### Minimum optical phonon frequency, band gap, mean nearest-neighbour distance and density of states near the Fermi level of crystals of space group R-3m

Using VASP with PBEsol, I obtained minimum optical phonon frequency, band gap, mean nearest-neighbour distance and density of states near the Fermi level for 11 crystals of space group R-3m. These are listed in the table.

```json
[
  {"crystal": "GaBAs2", "min. optical phonon at Γ (cm⁻¹)": 59, "band gap (eV)": 0.00, "mean nearest-neighbour distance (Å)": 2.4002, "DOS within 0.2 eV of the Fermi level (states/eV per atom)": 0.35},
  {"crystal": "ThBi", "min. optical phonon at Γ (cm⁻¹)": 51, "band gap (eV)": 0.00, "mean nearest-neighbour distance (Å)": 3.3569, "DOS within 0.2 eV of the Fermi level (states/eV per atom)": 1.06},
  {"crystal": "AlPt", "min. optical phonon at Γ (cm⁻¹)": 167, "band gap (eV)": 0.00, "mean nearest-neighbour distance (Å)": 2.6221, "DOS within 0.2 eV of the Fermi level (states/eV per atom)": 0.27},
  {"crystal": "CaGe2", "min. optical phonon at Γ (cm⁻¹)": 143, "band gap (eV)": 0.00, "mean nearest-neighbour distance (Å)": 2.7109, "DOS within 0.2 eV of the Fermi level (states/eV per atom)": 0.18},
  {"crystal": "NbPt", "min. optical phonon at Γ (cm⁻¹)": 107, "band gap (eV)": 0.00, "mean nearest-neighbour distance (Å)": 2.8166, "DOS within 0.2 eV of the Fermi level (states/eV per atom)": 0.77},
  {"crystal": "Ti2C", "min. optical phonon at Γ (cm⁻¹)": 273, "band gap (eV)": 0.00, "mean nearest-neighbour distance (Å)": 2.0963, "DOS within 0.2 eV of the Fermi level (states/eV per atom)": 0.61},
  {"crystal": "HfNbSi2", "min. optical phonon at Γ (cm⁻¹)": 140, "band gap (eV)": 0.00, "mean nearest-neighbour distance (Å)": 2.5785, "DOS within 0.2 eV of the Fermi level (states/eV per atom)": 0.55},
  {"crystal": "Pd", "min. optical phonon at Γ (cm⁻¹)": 66, "band gap (eV)": 0.00, "mean nearest-neighbour distance (Å)": 2.7281, "DOS within 0.2 eV of the Fermi level (states/eV per atom)": 2.24},
  {"crystal": "ZnPbTe2", "min. optical phonon at Γ (cm⁻¹)": 18, "band gap (eV)": 0.00, "mean nearest-neighbour distance (Å)": 2.9516, "DOS within 0.2 eV of the Fermi level (states/eV per atom)": 0.21},
  {"crystal": "CuPt", "min. optical phonon at Γ (cm⁻¹)": 114, "band gap (eV)": 0.00, "mean nearest-neighbour distance (Å)": 2.6363, "DOS within 0.2 eV of the Fermi level (states/eV per atom)": 0.42},
  {"crystal": "Cd2TeSe", "min. optical phonon at Γ (cm⁻¹)": 38, "band gap (eV)": 0.00, "mean nearest-neighbour distance (Å)": 2.8781, "DOS within 0.2 eV of the Fermi level (states/eV per atom)": 0.32}
]
```

The largest value of minimum optical phonon frequency in this set, 273 cm⁻¹, is that of Ti2C. The smallest, 18 cm⁻¹, is that of ZnPbTe2. The minimum optical phonon frequency and the mean nearest-neighbour distance tend to move in opposite directions: a higher minimum optical phonon frequency usually comes with a smaller mean nearest-neighbour distance. An exception is CaGe2: its minimum optical phonon frequency (143 cm⁻¹) is higher than that of GaBAs2 (59 cm⁻¹), yet its mean nearest-neighbour distance (2.7109 Å) is larger than that of GaBAs2 (2.4002 Å).

Band gaps calculated with PBEsol are usually smaller than measured ones.